For 8 crystals of space group C2/m we now have minimum optical phonon frequency and Debye temperature, calculated at the SevenNet-0+D3(BJ) level in SevenNet 0.13.0. They are all in the table.

```
crystal    min. optical phonon at Γ (cm⁻¹)  elastic Debye temperature (K)
ScAlO3                                 100                         659.62
BaSi2O5                                 58                         563.29
LuAl2GaO6                               97                         537.67
Ca2HfSnO6                               48                         498.84
AlGaCu2O4                               83                         487.80
LuGaO3                                  41                         379.25
HfGeO4                                  81                         323.72
Nb4Cu2O11                               35                         241.37
```

The minimum optical phonon frequency of ScAlO3 is highest in the table at 100 cm⁻¹, while that of Nb4Cu2O11 is lowest at 35 cm⁻¹. There is a general tendency for a higher minimum optical phonon frequency to come with a higher Debye temperature. Not every pair follows it. For AlGaCu2O4 the minimum optical phonon frequency is 83 cm⁻¹ and for BaSi2O5 it is 58 cm⁻¹, but the Debye temperature of AlGaCu2O4 (487.80 K) is lower than that of BaSi2O5 (563.29 K). Among the crystals, 3 contain aluminium. Their mean minimum optical phonon frequency is 93 cm⁻¹, against 53 cm⁻¹ for the remaining ones.